### Maximum shift of a host atom and outward shift of the neighbours of germanium vacancies

Here are the calculated maximum shift of a host atom and outward shift of the neighbours of 14 germanium vacancies. Method: Tersoff, run in LAMMPS 22 Jul 2025.

```
crystal	crystal structure	defect	max. shift of a host atom (Å)	mean outward shift of neighbours (Å)
SiGe3	P3m1	Ge vacancy (site 4 of 9), cell of 35 atoms	0.17	0.12
Si2Ge	I-4m2	Ge vacancy, cell of 29 atoms	0.59	-0.14
Si5Ge2	R3m	Ge vacancy (site 3 of 4), cell of 41 atoms	0.17	0.16
Si7Ge	Pm	Ge vacancy (site 2 of 2), cell of 31 atoms	0.22	0.17
SiGe	zinc blende	Ge vacancy, cell of 31 atoms	0.18	0.18
Si7Ge5	R3	Ge vacancy (site 2 of 5), cell of 23 atoms	0.20	0.19
SiGe11	Cm	Ge vacancy (site 5 of 11), cell of 23 atoms	0.17	0.13
SiGe2	Imm2	Ge vacancy (next to 1 Ge and 3 Si), cell of 29 atoms	0.19	0.16
Si5Ge3	P3m1	Ge vacancy (site 3 of 3), cell of 31 atoms	0.13	0.13
SiGe7	Pmn2_1	Ge vacancy (site 2 of 7), cell of 31 atoms	0.16	0.13
Si3Ge	Cm	Ge vacancy (site 2 of 2), cell of 31 atoms	0.81	0.14
Si7Ge3	Cm	Ge vacancy (site 3 of 3), cell of 29 atoms	0.60	-0.17
Si3Ge2	R-3m	Ge vacancy (next to 4 Ge), cell of 29 atoms	0.10	0.07
SiGe6	C2/m	Ge vacancy (site 1 of 6), cell of 41 atoms	0.20	0.13
```

Across the table, the outward shift of the neighbours ranges from −0.17 Å for the Ge vacancy in Si7Ge3 to 0.19 Å for the Ge vacancy in Si7Ge5. Sorted by maximum shift of a host atom, the crystals show no clear pattern in outward shift of the neighbours.